A table of work function and mean nearest-neighbour distance for films with (001) faces

For each of 12 films with (001) faces, the table shows the work function and mean nearest-neighbour distance. These are calculated values (r2SCAN+SOC, the unnamed code).

```
crystal,crystal structure,film,work function (eV),mean nearest-neighbour distance (Å)
ThB12(001),Fm-3m,11.3 Å,4.965,1.78
Ta4NbC4(001),I4/m,8.9 Å,3.696,2.13
HfTa2C3(001),I4/mmm,20.2 Å,3.542,2.20
ZrN(001),rock salt,18.2 Å,2.110,2.26
Cu3Sn(001),Pmmn,4.8 Å,4.555,2.55
CaRu4Sn6(001),I-42m,9.8 Å,4.685,2.67
AlAu2(001),–,"9 Å, Au at the surface",4.783,2.71
Pd(001),fcc,5.8 Å,5.084,2.74
Nb2W(001),I4/mmm,9.7 Å,3.834,2.75
Pt(001),fcc,9.9 Å,5.673,2.75
Nb(001),bcc,14.7 Å,3.538,2.80
InTe(001),rock salt,15.7 Å,4.432,3.08
```

There is no obvious link between the work function and the mean nearest-neighbour distance here. HfTa2C3(001) and Nb(001) are almost level in work function, at 3.542 eV and 3.538 eV. In mean nearest-neighbour distance they are well apart, at 2.20 Å and 2.80 Å. The range of mean nearest-neighbour distance runs from 1.78 Å for ThB12(001) up to 3.08 Å for InTe(001).